Below, the volume per atom and density of 14 crystals that contain tin are shown. These values were obtained from PBE calculations in the unnamed code.

| crystal | structure | volume per atom (Å³) | density (g/cm³) |
|---|---|---|---|
| SiSn2 | P-6m2 | 23.92 | 6.144 |
| CuSn2 | I4/mmm | 22.19 | 7.508 |
| Cd4SnO2 | P-3m1 | 21.69 | 6.565 |
| CsNiSn | P4/mmm | 31.95 | 5.376 |
| CuSn3 | Fm-3m | 23.88 | 7.296 |
| Ge3SnTe4 | R3m | 29.96 | 5.868 |
| Sn3Cl5 | Pm-3m | 28.68 | 3.861 |
| SnSe | P6/mmm | 25.62 | 6.407 |
| SnSe5 | P6/mmm | 26.05 | 5.456 |
| Y4Sn3N4 | P-43m | 25.84 | 4.486 |
| SnBi5O2 | P-3m1 | 25.63 | 9.684 |
| SnO | Pmmn | 19.01 | 5.883 |
| Mo2Sn | Immm | 17.99 | 9.559 |
| Sn2PbO3 | P4/nmm | 20.39 | 6.686 |

- In most cases, a higher density goes with a smaller volume per atom. Exceptions may occur.
- One exception is SnBi5O2 compared with SnO: SnBi5O2 has the higher density of the two (9.684 g/cm³ against 5.883 g/cm³), yet its volume per atom is larger (25.63 Å³ against 19.01 Å³).
- A larger volume per atom is found for SnBi5O2 than for SnO. Even so, SnBi5O2 is denser. Density is the mean atomic mass divided by the volume per atom, and the mean atomic mass of SnBi5O2 is 149.5 u, against 67.4 u for SnO. The heavier atoms are the reason.
- A mean volume per atom of 21.68 Å³ is obtained for the 4 crystals that contain oxygen. The remaining crystals give 25.61 Å³.
- Of all entries, the volume per atom of CsNiSn is largest (31.95 Å³). That of Mo2Sn is smallest (17.99 Å³).
- Nearly equal density does not mean equal volume per atom here. Ge3SnTe4 has 5.868 g/cm³ and 29.96 Å³. SnO has 5.883 g/cm³ and 19.01 Å³.